We calculated the transverse speed of sound and minimum optical phonon frequency of 14 crystals of space group P31m with PET-OMat-S, using UPET 0.3.1, and the results are collected in the table.

| crystal | transverse speed of sound (km/s) | min. optical phonon at Γ (cm⁻¹) |
|---|---|---|
| In6AsN5 | 2.640 | 69.6 |
| Cd6Te3SeS2 | 1.594 | 31.1 |
| Sc2Ga3InN6 | 3.492 | 117.4 |
| Al2In3BN6 | 3.776 | 139.7 |
| Y3Al2InN6 | 3.093 | 115.5 |
| Si5PbC6 | 5.524 | 163.3 |
| ScAl2In3N6 | 3.623 | 133.2 |
| ScIn5N6 | 2.965 | 94.7 |
| Al2Ga3InN6 | 4.396 | 134.3 |
| AlGa2In3P6 | 3.032 | 64.2 |
| Al6AsN5 | 5.118 | 167.4 |
| ZrRuSb | 2.464 | 65.3 |
| TaSi5C6 | 5.185 | 177.5 |
| Ga6AsN5 | 3.802 | 112.8 |

The transverse speed of sound and the minimum optical phonon frequency tend to move together. A higher transverse speed of sound usually comes with a higher minimum optical phonon frequency, but not in every case. One exception is AlGa2In3P6 compared with In6AsN5. Although the transverse speed of sound of AlGa2In3P6 is higher, at 3.032 km/s against 2.640 km/s, its minimum optical phonon frequency of 64.2 cm⁻¹ is lower than the 69.6 cm⁻¹ of In6AsN5. The series Al6AsN5 167.4 cm⁻¹, Ga6AsN5 112.8 cm⁻¹, In6AsN5 69.6 cm⁻¹ replaces one element by the next one down its group, and the minimum optical phonon frequency drops at every step.